The table below lists the calculated volumes per atom of 6 crystals of 5 elements, obtained with MACE-MPA-0+D3(BJ) in MACE. Only the mean atomic mass was obtained without calculation, simply from the formula.

| crystal | structure | mean atomic mass (u) | volume per atom (Å³) |
|---|---|---|---|
| YSc2Al2InN6 | C2 | 36.0 | 11.0 |
| YScSiGeO7 | P1 | 31.5 | 12.8 |
| Zr2Si2GeSnN8 | Pm | 38.7 | 13.6 |
| Cs2CdSeSO6 | R-3m | 53.2 | 18.6 |
| Mg2ZnCdSe2S2 | Cm | 56.1 | 19.0 |
| Ba2Ca2BiAsS | I4mm | 95.8 | 33.4 |

If the rows are compared pairwise, the one with the larger volume per atom usually also has the higher mean atomic mass. YScSiGeO7 runs against this trend. Its volume per atom is larger than that of YSc2Al2InN6 (12.8 Å³ against 11.0 Å³), yet its mean atomic mass is lower (31.5 u against 36.0 u).